# Calculated Debye temperature, effective electron mass and mean nearest-neighbour distance of crystals of three elements

The following values of the Debye temperature, effective electron mass and mean nearest-neighbour distance refer to 13 crystals of three elements and were obtained from r2SCAN+D3(BJ) calculations performed with VASP 6.6.1. The mean atomic mass is included for reference. It is derived from the composition, not calculated.

```
crystal,structure,elastic Debye temperature (K),mean atomic mass (u),electron mass (mₑ),mean nearest-neighbour distance (Å)
Cd2TeS,P-4m2,178.2,96,0.112,2.63
Sr4Se3S,Pm-3m,290.9,77,0.391,3.09
MgSnAs2,I-42d,262.3,73,0.094,2.60
Al4Sb3As,P-43m,319.2,69,0.184,2.56
Sr4SeS3,Pm-3m,325.3,66,0.403,3.04
Al2SbAs,P-4m2,344.3,63,0.194,2.52
Ga2SeS,Cm,225.2,63,0.324,2.38
MgGeAs2,I-42d,303.9,62,0.111,2.47
BaSnO3,cubic perovskite,526.3,61,0.196,2.24
Al4SbAs3,P-43m,373.2,57,0.203,2.49
SrSnO3,cubic perovskite,568.0,51,0.229,2.19
MgSiAs2,I-42d,347.9,51,0.343,2.41
SrCaH4,P4/mmm,463.6,22,0.530,2.40
```

The highest Debye temperature in the table belongs to SrSnO3 (568.0 K), the lowest to Cd2TeS (178.2 K). Taken as a whole, the data suggest that a higher Debye temperature is usually accompanied by a lower mean atomic mass. An exception is Al4Sb3As compared with Ga2SeS: its Debye temperature is higher, 319.2 K against 225.2 K, yet its mean atomic mass, 69 u, is higher than the 63 u of Ga2SeS. A further exception is BaSnO3, whose Debye temperature is higher than that of MgSiAs2 (526.3 K against 347.9 K), yet whose mean atomic mass, at 61 u, is higher than the 51 u found for MgSiAs2. For MgSiAs2 347.9 K, MgGeAs2 303.9 K, MgSnAs2 262.3 K, which differ only by one element moving down a group of the periodic table, the Debye temperature is smaller at each successive step.